The values in the table were not taken from experiment but calculated with PBE in VASP 6.6.1: they gave the density of states near the Fermi level, elastic constant C11, elastic constant C12 and shear modulus of 6 crystals that contain lead.

| crystal | DOS within 0.2 eV of the Fermi level (states/eV per atom) | C11 (GPa) | C12 (GPa) | shear modulus (GPa) |
|---|---|---|---|---|
| Ni3PbC (Pm-3m) | 0.77 | 247.6 | 118.3 | 39.35 |
| Sc3PbB (Pm-3m) | 0.27 | 184.2 | 26.8 | 66.05 |
| Li2LaPb (Heusler) | 0.41 | 77.5 | 20.4 | 24.56 |
| Si5Pb (P3m1) | 0.15 | 117.0 | 43.4 | 37.65 |
| GePb (zinc blende) | 0.19 | 51.3 | 27.9 | 16.46 |
| RuPbO3 (cubic perovskite) | 0.54 | 247.0 | 119.9 | 60.80 |

The highest density of states near the Fermi level in the table belonged to Ni3PbC, at 0.77 states/eV per atom, while Si5Pb had the lowest density of states near the Fermi level, at 0.15 states/eV per atom. When the crystals were compared by elastic constant C11 and by density of states near the Fermi level, a higher elastic constant C11 was mostly matched by a higher density of states near the Fermi level. One exception was Sc3PbB. Its elastic constant C11 of 184.2 GPa was higher than the 77.5 GPa of Li2LaPb, but its density of states near the Fermi level of 0.27 states/eV per atom was lower than the 0.41 states/eV per atom of Li2LaPb.